## Point defects in crystals that contain zinc, calculated distance to the site's neighbours and change in volume per atom

Calculated distance to the site's neighbours and change in volume per atom for 7 point defects in crystals that contain zinc. Method PET-OMat-S, program UPET.

```
crystal	crystal structure	defect	mean distance to neighbours (Å)	change in volume (%)
ZnCdSeS	P3m1	12.5% Br	2.79	2.54
ZnCdTe2	P3m1	Ga-doped, cell of 36 atoms	2.78	0.83
Zn3Cd2SeS4	R3m	6.25% As	2.51	0.85
Mg2ZnO3	C2/m	Au-doped, cell of 36 atoms	2.30	3.04
MgZn3O4	Pmm2	12.5% N	1.99	0.52
ZnO	wurtzite	25% Al	1.86	5.36
MgZnO2	Cm	12.5% Al	1.82	0.01
```

ZnO with 25% Al has the largest change in volume per atom in the table, 5.36 %. MgZnO2 with 12.5% Al has the smallest, 0.01 %. Checked distance to the site's neighbours against change in volume per atom: no clear connection in these data.